### Fermi velocity and volume per atom of crystals that contain phosphorus

For 6 crystals that contain phosphorus the table gives Fermi velocity and volume per atom. The numbers were calculated with PBE, run in VASP 6.6.1. PBE tends to give slightly larger volumes than measured, so the densities here are likely slightly too low.

| crystal | structure | mean Fermi velocity (×10⁵ m/s) | volume per atom (Å³) |
|---|---|---|---|
| SnP | rock salt | 13.68 | 21.838 |
| GaBSbP | Pmm2 | 7.03 | 19.434 |
| CdRuAsP | R3m | 4.16 | 22.003 |
| CdRuP2 | R3m | 3.52 | 21.221 |
| Co2PI | P-6m2 | 2.93 | 15.985 |
| Co2PBr | P-6m2 | 2.07 | 14.482 |

The volume per atom spans from Co2PBr, at 14.482 Å³, to CdRuAsP, at 22.003 Å³. A larger volume per atom usually comes with a higher Fermi velocity here, with some exceptions. Take CdRuAsP and SnP: the volume per atom is larger for CdRuAsP (22.003 Å³ against 21.838 Å³), but the Fermi velocity is lower (4.16 ×10⁵ m/s against 13.68 ×10⁵ m/s).